Films that contain aluminium: ionisation energy, band gap and electron affinity

Below are calculated ionisation energy, band gap and electron affinity for 7 films that contain aluminium. Method: PBE, program: CP2K. These runs start from structures that PBEsol had already relaxed.

| crystal | crystal structure | film | ionisation energy (eV) | band gap (eV) | electron affinity (eV) |
|---|---|---|---|---|---|
| ScAlMgO4(11-20) | R3m | 6.5 Å | 5.76 | 3.7 | 2.034 |
| ScAlGaN3(11-20) | P3m1 | 6.4 Å | 4.63 | 1.9 | 2.682 |
| InAlSb2(11-20) | R3m | 4.5 Å | 4.94 | 1.3 | 3.691 |
| GaAlAs2(11-20) | R3m | 8.0 Å | 5.19 | 1.1 | 4.128 |
| AlIn3N4(11-20) | P3m1 | 3.4 Å | 5.62 | 1.4 | 4.221 |
| AlIn2N3(010) | Imm2 | 10.2 Å | 5.07 | 0.7 | 4.368 |
| GaAlP2(11-20) | R3m | 11.6 Å | 5.64 | 1.2 | 4.456 |

Electron affinity and band gap tend to move in opposite directions here. The crystals with a larger electron affinity mostly show a smaller band gap. This does not hold for AlIn3N4(11-20) and InAlSb2(11-20), though: the electron affinity of AlIn3N4(11-20) is larger (4.221 eV compared with 3.691 eV), yet its band gap is larger than that of InAlSb2(11-20) (1.4 eV compared with 1.3 eV). ScAlMgO4(11-20) has the largest band gap in the table at 3.7 eV, and AlIn2N3(010) the smallest at 0.7 eV.